Calculated formation energy, Poisson's ratio and Young's modulus for crystals of two elements

This table records the calculated formation energy, Poisson's ratio and Young's modulus for 11 crystals of two elements. All calculations were done with SevenNet-0 in SevenNet.

| crystal | structure | formation energy (eV/atom) | Poisson's ratio | Young's modulus (GPa) |
|---|---|---|---|---|
| Hf2Co | antifluorite | −0.116 | 0.46 | 30.80 |
| Mg2Pb | antifluorite | −0.051 | 0.32 | 35.81 |
| LiHf5 | P-62m | 0.140 | 0.42 | 42.67 |
| Zr2V | P-6m2 | 0.309 | 0.40 | 56.45 |
| Fe2Ni | antifluorite | 0.484 | 0.42 | 60.25 |
| BaF2 | fluorite | −3.880 | 0.32 | 69.12 |
| Nb3Bi | Pm-3n | 0.083 | 0.39 | 80.65 |
| FeCo3 | C2/m | −0.029 | 0.37 | 146.55 |
| Co3Au | Cu3Au type | 0.214 | 0.37 | 166.05 |
| HfO2 | P2_1/c | −3.594 | 0.27 | 230.52 |
| Si5C7 | Cm | 0.458 | 0.26 | 249.06 |

The highest Young's modulus in the table was found for Si5C7 (249.06 GPa), the lowest Young's modulus for Hf2Co (30.80 GPa). A higher Young's modulus tended to go with a lower Poisson's ratio in this set.

The tendency did not hold for Nb3Bi and Mg2Pb. Although the Young's modulus of Nb3Bi was higher (80.65 GPa, compared with 35.81 GPa), its Poisson's ratio came out higher (0.39, compared with 0.32). Another exception was found for FeCo3 and BaF2. Although the Young's modulus of FeCo3 was higher (146.55 GPa, compared with 69.12 GPa for BaF2), its Poisson's ratio of 0.37 was higher than the 0.32 of BaF2.